Table of band gaps for crystals that contain zinc

Calculated values of band gaps are tabulated for 11 crystals that contain zinc. The method is r2SCAN+D3(BJ) and the program GPAW. Structural relaxation had been carried out beforehand with PBEsol. The mean atomic mass column is obtained from the formula, not from the calculations.

```
crystal,structure,band gap (eV),mean atomic mass (u)
ZnTe,rock salt,0.000,96
ZnTe,zinc blende,1.915,96
SrZn2Sb2,P-3m1,0.000,92
Zn2Hg2SeS3,P3m1,0.322,88
Zn5TeSe4,Imm2,1.539,77
MgZnAsI,P3m1,0.887,73
NaZnSb,P4/nmm,0.000,70
ZnCdO2,P-4m2,0.343,52
ZnCdO2,P3m1,0.391,52
ZnS,wurtzite,2.863,49
Zn2CuO3,I4/mmm,0.000,40
```

In this table the band gap and the mean atomic mass show no clear relation.